We calculated the density and lattice parameter a of 6 crystals of space group Imm2 that contain antimony with AM05, using VASP. The results are given in the table.

| crystal | density (g/cm³) | a (Å) |
|---|---|---|
| Al3Sb2P | 3.77 | 4.21 |
| Ga3Sb2P | 5.24 | 4.18 |
| In3SbAsP | 5.37 | 4.38 |
| Ga2InSb3 | 5.58 | 4.43 |
| In3Sb2P | 5.43 | 4.47 |
| GaIn2Sb3 | 5.60 | 4.53 |

The density and the lattice parameter a tend to rise together. The tendency does not hold for Ga3Sb2P and Al3Sb2P. Although the density of Ga3Sb2P is higher (5.24 g/cm³ against 3.77 g/cm³), its lattice parameter a is smaller (4.18 Å against 4.21 Å). The lattice parameter a shows no steady trend down the group (Al3Sb2P 4.21 Å, Ga3Sb2P 4.18 Å, In3Sb2P 4.47 Å).